This table summarises the defect formation energy and maximum shift of a host atom of 19 point defects in crystals that contain oxygen. The values are not measured but were calculated with PBEsol in Quantum ESPRESSO.

| crystal | crystal structure | defect | defect formation energy (eV) | max. shift of a host atom (Å) |
|---|---|---|---|---|
| LaAlO3 | Imma | O vacancy (site 2 of 2), cell of 39 atoms | 6.3 | 0.05 |
| Zr3HfO8 | Amm2 | O vacancy (site 4 of 6), cell of 23 atoms | 6.0 | 0.10 |
| La2SO2 | P-3m1 | O vacancy, cell of 29 atoms | 6.4 | 0.10 |
| WO3 | ReO3 type | W interstitial, cell of 33 atoms | 4.0 | 0.13 |
| Sr2TiNbO6 | P4/mmm | O vacancy (next to 2 Ti), cell of 29 atoms | 6.1 | 0.14 |
| HfTi3O8 | Cmmm | Ti vacancy (site 2 of 2), cell of 23 atoms | 15.5 | 0.15 |
| ScIn2Cu3O6 | C2/m | H interstitial, cell of 37 atoms | 0.7 | 0.19 |
| Ta2O5 | C2/c | H interstitial, cell of 29 atoms | 0.8 | 0.19 |
| ZnPbO2 | P4/nmm | Zn vacancy, cell of 31 atoms | 2.9 | 0.22 |
| MgGeO3 | C2/m | O vacancy (next to 1 Ge and 2 Mg), cell of 29 atoms | 3.9 | 0.23 |
| Zn3BeO4 | I-42m | Be vacancy, cell of 31 atoms | 8.5 | 0.23 |
| MgZnO2 | P3m1 | O vacancy (site 5 of 6), cell of 47 atoms | 3.8 | 0.30 |
| LaYTa2O8 | P2 | Ta interstitial, cell of 25 atoms | 4.4 | 0.31 |
| SiGeO4 | C222_1 | Si vacancy, cell of 23 atoms | 14.9 | 0.60 |
| BaTiO3 | P4mm | O interstitial, −1% biaxial strain in the (001) plane, cell of 31 atoms | 1.8 | 0.74 |
| SrAl2B2O7 | R32 | Al vacancy, cell of 35 atoms | 12.9 | 0.90 |
| MgZn2CdO4 | Pm | Mg vacancy, cell of 31 atoms | 7.9 | 0.96 |
| MgZn2O3 | P3m1 | Zn interstitial, cell of 37 atoms | 3.3 | 1.30 |
| CaSO4 | P6_222 | S interstitial, cell of 37 atoms | 2.7 | 4.32 |

Within this set, the highest defect formation energy belongs to the Ti vacancy in HfTi3O8 (15.5 eV), while the lowest defect formation energy is found for the H interstitial in ScIn2Cu3O6 (0.7 eV). Comparing the defect formation energy with the maximum shift of a host atom across the table reveals no consistent pattern. All defects are taken to be neutral. Their energies are given for atoms exchanged with the pure elements.